The table listed the density, refractive index and static permittivity of 11 crystals that contain caesium, calculated with PBEsol in Quantum ESPRESSO 7.5.

```
crystal,density (g/cm³),long-wavelength refractive index,static relative permittivity
CsAlF4 (P4/mmm),4.4,1.510,7.2
CsRb3F4 (Pm-3m),4.2,1.489,8.4
CsKMgTe2 (P-4m2),3.7,2.227,8.4
CsK3Cl4 (Pm-3m),2.4,1.554,6.9
Cs2BrCl (Heusler),4.4,1.755,8.7
Cs2O (R-3m),4.7,2.147,12.5
CsKSiF6 (F-43m),3.3,1.402,9.6
CsRb3Cl4 (Im-3m),3.6,1.676,8.6
Cs4I3Br (Im-3m),4.7,1.850,10.0
CsZnF3 (cubic perovskite),5.7,1.683,9.8
Cs4IBr3 (Im-3m),4.6,1.806,8.9
```

- The density ranged from 2.4 g/cm³ for CsK3Cl4 to 5.7 g/cm³ for CsZnF3.
- A higher static permittivity mostly went together with a higher density.
- Not every crystal followed this tendency. CsKSiF6, with a static permittivity of 9.6, had a higher static permittivity than CsAlF4 (7.2), yet its density of 3.3 g/cm³ was lower than the 4.4 g/cm³ of CsAlF4.
- For the 3 crystals that contain potassium, the mean density came to 3.1 g/cm³. The remaining crystals averaged 4.5 g/cm³.